### Computed volume per atom and density of crystals that contain hafnium

Below are the volume per atom and density of 11 crystals that contain hafnium. These were computed, not measured. We used LDA+U as run in the unnamed code. Unlike the other columns, the mean atomic mass was not computed. It was derived from the formula.

| crystal | mean atomic mass (u) | volume per atom (Å³) | density (g/cm³) |
|---|---|---|---|
| Sr2HfTiO6 (P4/mmm) | 49.8 | 12.50 | 6.6 |
| HfSiN2O (P2_1) | 50.1 | 15.16 | 5.5 |
| ZrHfO4 (P-4m2) | 55.6 | 10.71 | 8.6 |
| La2MgHfO6 (R-3) | 57.7 | 12.50 | 7.7 |
| SrCaHf2O6 (P4/mmm) | 58.1 | 13.31 | 7.2 |
| SrHfTiPbO6 (Pmmm) | 61.7 | 12.60 | 8.1 |
| KLaHf2O6 (Fm-3m) | 63.1 | 13.38 | 7.8 |
| ZrHfTi2Pb4O12 (I4mm) | 69.3 | 12.96 | 8.9 |
| KHf2BiO6 (I-42m) | 70.1 | 13.03 | 8.9 |
| HfTiPb2O6 (P4/mmm) | 73.7 | 12.70 | 9.6 |
| HfTiPb2O6 (P4mm) | 73.7 | 12.89 | 9.5 |

The volume per atom ranged from 10.71 Å³ for ZrHfO4 to 15.16 Å³ for HfSiN2O. We looked for a link between mean atomic mass and volume per atom. The table showed none that was clear. Compare Sr2HfTiO6 with HfSiN2O. Their mean atomic mass values were close, 49.8 u and 50.1 u. Their volume per atom values, 12.50 Å³ and 15.16 Å³, were clearly apart.

These calculations did not show whether every crystal here can be made. Some exist only on paper.